Using LDA as implemented in VASP, the transverse speed of sound, elastic constant C11, mean nearest-neighbour distance and elastic constant C44 of 9 crystals that contain ruthenium were calculated. The results are shown below.

| crystal | structure | transverse speed of sound (km/s) | C11 (GPa) | mean nearest-neighbour distance (Å) | C44 (GPa) |
|---|---|---|---|---|---|
| RuGe | CsCl type | 2.8 | 457 | 2.5835 | 56.9 |
| RuSi | CsCl type | 3.7 | 556 | 2.5107 | 84.5 |
| TiRu | CsCl type | 3.6 | 470 | 2.6187 | 93.6 |
| AlRu | P2_13 | 3.3 | 311 | 2.4338 | 100.0 |
| VRu | CsCl type | 3.0 | 381 | 2.5557 | 110.0 |
| RuGe | P2_13 | 2.9 | 278 | 2.4346 | 122.5 |
| RhRu3N | Pm-3m | 3.8 | 631 | 2.1258 | 136.4 |
| RuSi | P2_13 | 3.6 | 334 | 2.3705 | 146.3 |
| RuO2 | Pa-3 | 4.6 | 538 | 1.9592 | 187.2 |

RuO2 shows the highest transverse speed of sound in the table (4.6 km/s), while the lowest belongs to RuGe (CsCl type) (2.8 km/s). Crystals with a higher transverse speed of sound mostly also have a higher elastic constant C11. Not every pair follows the pattern. For AlRu and RuGe (CsCl type), the transverse speeds of sound are 3.3 km/s and 2.8 km/s, so AlRu has the higher transverse speed of sound, yet the elastic constants C11 are 311 GPa and 457 GPa, and the elastic constant C11 of AlRu is the lower one.